The table summarizes the maximum gap near the Fermi level and distance to the site's neighbours computed for 12 gallium-doped crystals, using the PBEsol method as implemented in the unnamed code.

| crystal | crystal structure | defect | max. gap near the Fermi level (eV) | mean distance to neighbours (Å) |
|---|---|---|---|---|
| Mg3BN3 | P6_3/mmc | Ga-doped, cell of 56 atoms | 1.136 | 1.739 |
| YAl3B4O12 | R32 | Ga-doped, cell of 40 atoms | 4.796 | 1.771 |
| Y2Si2O7 | P2_1/m | Ga-doped, cell of 44 atoms | 4.968 | 1.830 |
| AlAgO2 | Pna2_1 | Ga-doped, cell of 32 atoms | 0.686 | 1.842 |
| CuBC4N4 | P-43m | Ga-doped, cell of 40 atoms | 2.418 | 1.869 |
| In2Ge2O7 | Fd-3m | Ga-doped, cell of 44 atoms | 1.250 | 1.965 |
| BaSnO3 | cubic perovskite | Ga-doped, cell of 40 atoms | 1.000 | 2.029 |
| Cu2O | Pn-3m | Ga-doped, cell of 24 atoms | 0.486 | 2.171 |
| Cu2ZnSnS4 | I-4 | Ga-doped, cell of 40 atoms | 0.330 | 2.313 |
| Al5In3P8 | Cm | Ga-doped, cell of 32 atoms | 1.380 | 2.375 |
| Zn2CdSe3 | P6_3mc | Ga-doped, cell of 36 atoms | 0.477 | 2.513 |
| Al3In3Sb5As | Pmm2 | Ga-doped, cell of 24 atoms | 0.361 | 2.586 |

The distances to the site's neighbours range from 1.739 Å for Ga-doped Mg3BN3 to 2.586 Å for Ga-doped Al3In3Sb5As. As a general tendency, crystals whose maximum gap near the Fermi level is larger have a smaller distance to the site's neighbours. An exception is provided by Ga-doped Al5In3P8 and Ga-doped AlAgO2: Ga-doped Al5In3P8 has the larger maximum gap near the Fermi level (1.380 eV against 0.686 eV), yet its distance to the site's neighbours is larger (2.375 Å against 1.842 Å). The trend is also broken by Ga-doped CuBC4N4 and Ga-doped Mg3BN3, since the maximum gap near the Fermi level of Ga-doped CuBC4N4 (2.418 eV) is larger than that of Ga-doped Mg3BN3 (1.136 eV), while the distance to the site's neighbours of Ga-doped CuBC4N4 (1.869 Å) is larger than that of Ga-doped Mg3BN3 (1.739 Å). Averaged over the 3 crystals that contain boron, the distance to the site's neighbours amounts to 1.793 Å. The average over the rest of the table is 2.180 Å.